For 8 crystals of space group I-4m2, we calculated the longitudinal speed of sound, mean nearest-neighbour distance and minimum optical phonon frequency with SevenNet-0 in SevenNet, and the results are listed in the table.

| crystal | longitudinal speed of sound (km/s) | mean nearest-neighbour distance (Å) | min. optical phonon at Γ (cm⁻¹) |
|---|---|---|---|
| Cd5TeSe2S2 | 3.429 | 2.648 | 30 |
| Cd3Se2S | 3.589 | 2.636 | 42 |
| InAu2Pd | 3.204 | 2.929 | 61 |
| Mg2Cu3O5 | 5.413 | 1.972 | 62 |
| HfMoCN | 5.865 | 2.154 | 69 |
| HfCoNiSi2 | 5.185 | 2.377 | 100 |
| HfTiCN | 6.953 | 2.188 | 133 |
| ZrHfC2O8 | 6.938 | 1.538 | 143 |

The longitudinal speed of sound runs from 3.204 km/s for InAu2Pd up to 6.953 km/s for HfTiCN. As a rule, the crystals with a larger mean nearest-neighbour distance have a lower longitudinal speed of sound, though the rule is not strict. A counterexample is HfTiCN, which has a larger mean nearest-neighbour distance than Mg2Cu3O5 (2.188 Å against 1.972 Å) and still a longitudinal speed of sound that is higher (6.953 km/s against 5.413 km/s).